### Crystals of space group I-4m2: calculated lattice parameter c and maximum zone-centre phonon frequency without LO shift

For 13 crystals of space group I-4m2, the lattice parameter c and maximum zone-centre phonon frequency without LO shift were calculated with r2SCAN in GPAW. The values are collected in the following table.

| crystal | c (Å) | max. phonon at Γ, no LO shift (cm⁻¹) |
|---|---|---|
| ZnCd2Te3 | 19.29 | 173 |
| Hg3Te2Se | 19.22 | 148 |
| In3Sb2As | 19.13 | 198 |
| Ga2InSb3 | 18.75 | 216 |
| Ga2InSb2As | 18.43 | 239 |
| Hg3Se2S | 18.31 | 229 |
| Cd3Se2S | 18.09 | 258 |
| Ga3Sb2As | 17.88 | 248 |
| Zn3Te2Se | 17.74 | 206 |
| ZnCd2SeS2 | 17.56 | 298 |
| AlGa2As3 | 17.01 | 381 |
| SiGe2 | 16.76 | 410 |
| Zn3Se2S | 16.66 | 299 |

The maximum zone-centre phonon frequency without LO shift ranges from 148 cm⁻¹ for Hg3Te2Se to 410 cm⁻¹ for SiGe2. In general, a larger lattice parameter c goes with a lower maximum zone-centre phonon frequency without LO shift, although the trend is not strict. One counterexample is Ga2InSb2As, whose lattice parameter c of 18.43 Å is larger than that of Zn3Te2Se (17.74 Å). Its maximum zone-centre phonon frequency without LO shift of 239 cm⁻¹ is nevertheless higher than the 206 cm⁻¹ found for Zn3Te2Se.